# Calculated surface energy and mean nearest-neighbour distance of films with (001) faces

We report the surface energy and mean nearest-neighbour distance of 8 films with (001) faces, calculated at the SevenNet-l3i5 level with SevenNet 0.13.0.

| crystal | crystal structure | film | surface energy (J/m²) | mean nearest-neighbour distance (Å) |
|---|---|---|---|---|
| WSi2(001) | I4/mmm | 15.6 Å | 1.82 | 2.63 |
| NbPt8(001) | I4/mmm | 3.9 Å | 1.77 | 2.65 |
| MgTaNbO6(001) | P-42_1m | 9.2 Å | 1.75 | 1.89 |
| TaNO(001) | P2_1/c | 7.7 Å | 1.36 | 1.94 |
| HfN(001) | rock salt | 4.5 Å | 1.35 | 2.13 |
| TiO2(001) | I4_1/amd | 7.3 Å | 1.01 | 1.95 |
| SnO2(001) | Fd-3m | 9.0 Å | 0.82 | 2.10 |
| Sn(001) | P6/mmm | 9.7 Å | 0.22 | 3.08 |

Across the set, surface energy spans 0.22 J/m² (Sn(001)) to 1.82 J/m² (WSi2(001)). We see no systematic dependence of mean nearest-neighbour distance on surface energy here. NbPt8(001) and MgTaNbO6(001) have nearly equal surface energies (1.77 J/m² and 1.75 J/m²) but clearly different mean nearest-neighbour distances (2.65 Å and 1.89 Å).